**Calculated bulk modulus, Grüneisen parameter, Poisson's ratio and longitudinal speed of sound of crystals of space group I4/mmm**

Calculated values of the bulk modulus, Grüneisen parameter, Poisson's ratio and longitudinal speed of sound are reported here for 10 crystals of space group I4/mmm. All calculations used PET-OMAD-S as implemented in UPET.

| crystal | bulk modulus (GPa) | Grüneisen parameter at 300 K | Poisson's ratio | longitudinal speed of sound (km/s) |
|---|---|---|---|---|
| Ti2VCN2 | 275 | 1.4 | 0.2350 | 9.517 |
| HfTi2CN2 | 256 | 1.8 | 0.2319 | 7.554 |
| V2Al | 144 | 1.2 | 0.3139 | 6.610 |
| LaNi2B2C | 162 | 2.2 | 0.3544 | 5.739 |
| LaNi2Si2 | 118 | 1.8 | 0.2887 | 5.461 |
| LuRu2Si2 | 159 | 1.6 | 0.3197 | 5.204 |
| LaRu2P2 | 110 | 1.7 | 0.2533 | 4.998 |
| SrAg2Si2 | 78 | 1.9 | 0.2598 | 4.733 |
| SrCd2Si2 | 60 | 2.3 | 0.3041 | 4.137 |
| Hf3TiH8 | 136 | 1.3 | 0.4334 | 4.003 |

The bulk modulus ranges from 60 GPa for SrCd2Si2 to 275 GPa for Ti2VCN2. In general, the longitudinal speed of sound is higher where the bulk modulus is higher, although the trend is not strict. Hf3TiH8 and LaRu2P2 run against this tendency. The bulk modulus of Hf3TiH8 is higher (136 GPa against 110 GPa), yet its longitudinal speed of sound is lower (4.003 km/s against 4.998 km/s). A mean bulk modulus of 231 GPa is found for the 3 entries that contain carbon, as against 115 GPa for the others.